**Crystals of space group I4mm: calculated degree of spin polarisation near the Fermi level, density of states near the Fermi level and maximum atomic spin moment**

For 14 crystals of space group I4mm, the table reports the degree of spin polarisation near the Fermi level, density of states near the Fermi level and maximum atomic spin moment. All entries come from r2SCAN calculations that we run in VASP. All calculations use structures that we first relax with PBEsol.

| crystal | degree of spin polarisation (%) | DOS within 0.2 eV of the Fermi level (states/eV per atom) | max. spin moment of an atom (μB) |
|---|---|---|---|
| AlCoPtRu2 | 2.1 | 0.99 | 2.0 |
| HfTiCrN3 | 2.2 | 0.36 | 2.8 |
| KFe2BiAs | 3.1 | 0.49 | 2.3 |
| Al4CoNiPt2 | 5.8 | 0.35 | 1.1 |
| Ti3W4 | 6.9 | 0.81 | 0.7 |
| CoIrRu | 12.4 | 1.00 | 1.6 |
| ScMn2AlAs | 24.8 | 0.54 | 2.6 |
| GdMn2AlAs | 29.4 | 0.63 | 6.8 |
| EuPtGe3 | 46.5 | 0.57 | 6.5 |
| CsFe2SiAs | 48.2 | 0.42 | 1.7 |
| Fe2CoNi2 | 60.0 | 0.70 | 2.8 |
| CoNiPt | 61.6 | 0.81 | 2.0 |
| ErMn2AlAs | 65.6 | 1.37 | 2.7 |
| KYIrO4 | 79.8 | 0.50 | 0.6 |

We find no clear trend linking the density of states near the Fermi level to the maximum atomic spin moment across these crystals. We split the table into the 3 crystals that contain manganese and the others. Their mean maximum atomic spin moment is 4.0 μB and 2.2 μB, respectively. Of all entries, GdMn2AlAs shows the largest maximum atomic spin moment, at 6.8 μB, while KYIrO4 shows the smallest maximum atomic spin moment, at 0.6 μB. These calculations do not show whether all of these crystals can be made, and some of them exist only on paper.